### Films with (110) faces: electron affinity, minimum direct gap and ionisation energy

The table holds 7 films with (110) faces. It lists their electron affinity, minimum direct gap and ionisation energy. Quantum ESPRESSO 7.5 was used to compute these with rVV10. The structures used here come from a relaxation with PBEsol.

```
crystal       crystal structure                     film  electron affinity (eV)  minimum direct gap (eV)  ionisation energy (eV)
MgF2(110)                     –   10 Å, F at the surface                     3.2                    5.678                    8.89
SiC(110)            zinc blende          6.2 Å, H-capped                     2.7                    2.603                    5.32
AlAs(110)                     –   8 Å, As at the surface                     4.3                    1.657                    5.45
Al2AsP(110)                   –    8 Å, P at the surface                     4.4                    1.654                    5.63
Al2SbAs(110)                  –   8 Å, Sb at the surface                     4.3                    0.927                    4.79
Mg3BrF5(110)                  –  10 Å, Br at the surface                     4.1                    0.798                    4.93
GaSb(110)           zinc blende                   17.3 Å                     4.2                    0.443                    4.54
```

Of all crystals here, MgF2(110) has the largest minimum direct gap. Its value is 5.678 eV. The smallest minimum direct gap is that of GaSb(110), at 0.443 eV. The ionisation energy mostly grows with the minimum direct gap. A few crystals may break this pattern. An exception: SiC(110) has a minimum direct gap of 2.603 eV, above the 1.654 eV of Al2AsP(110). Its ionisation energy, 5.32 eV, is lower than the 5.63 eV of Al2AsP(110).